The following table covers 11 crystals of space group P-6m2 and gives their mean nearest-neighbour distance, formation energy and density as calculated with PBE in VASP. The calculations do not produce the mean atomic mass. The formula determines it.

```
crystal    mean nearest-neighbour distance (Å)  formation energy (eV/atom)  mean atomic mass (u)  density (g/cm³)
Mg2Zn                                    2.922                     −0.0060                    38            3.148
VMnZnAl9                                 2.637                     −0.0326                    35            3.621
Li2VZnO4                                 1.907                     −1.9872                    24            3.875
ScGa3N4                                  2.010                     −0.5559                    39            5.373
Ti7Nb2                                   2.714                      0.0399                    58            5.532
Sr2Zn5Cd5                                2.868                     −0.1790                    89            6.477
NbV2N3                                   2.109                     −1.1224                    39            6.937
Ti6PdIr                                  2.737                     −0.3147                    73            7.497
CoPtSeS                                  2.498                     −0.0327                    91            9.482
In3Pd8Sb                                 2.713                     −0.4607                   110           10.576
W3Mo2N5                                  2.182                     −0.1884                    81           13.091
```

A larger mean nearest-neighbour distance usually goes with a higher formation energy in this set. Compare Ti6PdIr and VMnZnAl9. The mean nearest-neighbour distance of Ti6PdIr is larger, 2.737 Å against 2.637 Å, yet its formation energy of −0.3147 eV/atom is lower than the −0.0326 eV/atom of VMnZnAl9. Mg2Zn tops the table in mean nearest-neighbour distance with 2.922 Å. Li2VZnO4 sits at the bottom with 1.907 Å.